### Calculated maximum shift of a host atom, defect formation energy and density of states near the Fermi level for point defects in crystals that contain rhodium

The table below lists 11 point defects in crystals that contain rhodium with their maximum shift of a host atom, defect formation energy and density of states near the Fermi level. All of these values come from PBE calculations run in Quantum ESPRESSO 7.5.

```
crystal      crystal structure                                                                  defect  max. shift of a host atom (Å)  defect formation energy (eV)  DOS within 0.4 eV of the Fermi level (states/eV per atom)
Pt2Rh                CdI2 type  Pt vacancy, +1.5% biaxial strain in the (0001) plane, cell of 26 atoms                            0.1                         1.094                                                       1.61
Rh                         fcc                                       Rh interstitial, cell of 28 atoms                            0.4                         7.630                                                       1.37
RhRu                      R-3m                                            Ru vacancy, cell of 31 atoms                            0.0                         1.960                                                       1.20
AlAgRhRu                 F-43m                                     Al-on-Ru antisite, cell of 32 atoms                            0.2                        -1.485                                                       0.97
Rh3W                  P6_3/mmc     W vacancy, +1% biaxial strain in the (0001) plane, cell of 23 atoms                            0.0                         1.666                                                       0.89
HfRh3               Cu3Au type                                        H interstitial, cell of 33 atoms                            0.0                        -0.455                                                       0.86
RhPb2                   I4/mcm                                        O interstitial, cell of 25 atoms                            0.2                        -0.743                                                       0.54
CuRh2S4                 spinel                                             S vacancy, cell of 27 atoms                            0.5                         1.678                                                       0.47
Al4CuRh                   I422                                            Cu vacancy, cell of 23 atoms                            0.0                         1.104                                                       0.44
Al2Rh                   P4/mmm                                       Rh interstitial, cell of 25 atoms                            0.1                        -0.164                                                       0.35
Al6NiRh2Ru3               Immm                       Al-on-Ru antisite (8-fold site), cell of 24 atoms                            0.1                         1.491                                                       0.29
```

The density of states near the Fermi level and the defect formation energy seem unrelated for these crystals, at least in any way the table makes clear. These defect energies are for neutral defects, with atoms exchanged with the pure elements.